**Calculated volume per atom and density of crystals that contain cobalt**

Using MACE with MACE-MPA-0, the volume per atom and density were calculated for 10 crystals that contain cobalt, and the table below gives the values.

```
crystal             volume per atom (Å³)  density (g/cm³)
Co4PdPt2Ru (P2/m)                  13.36            12.94
Co4NiPtRu2 (P2/m)                  12.52            11.47
Co3Ni2Ru5 (Cmmm)                   12.43            10.68
FeCo3Ni3Ru (P-4m2)                 11.51             9.19
Co3Ge2 (P-6m2)                     13.03             8.21
TmCo2Si2 (I4/mmm)                  14.40             7.91
LaCoAgGe2 (I-4m2)                  19.30             7.76
CoNiSiGe (Pm)                      12.66             7.16
ZnCoO2 (R-3m)                      10.20             6.36
Al2CoCu (Pmn2_1)                   12.46             5.88
```

Of all the entries, LaCoAgGe2 reaches the largest volume per atom and ZnCoO2 the smallest volume per atom, at 19.30 Å³ and 10.20 Å³ respectively. Here, volume per atom and density vary without any clear connection between them. In terms of atomic quantities, the density equals the mean atomic mass divided by the volume per atom. A factor of 1.6605 turns u per Å³ into g/cm³. For Co3Ni2Ru5, the volume per atom is 12.43 Å³ and the density is 10.68 g/cm³. For CoNiSiGe, the volume per atom is nearly the same at 12.66 Å³, while the density is clearly different at 7.16 g/cm³. A mean volume per atom of 15.00 Å³ is found for the 3 crystals that contain germanium, compared with 12.41 Å³ for the others.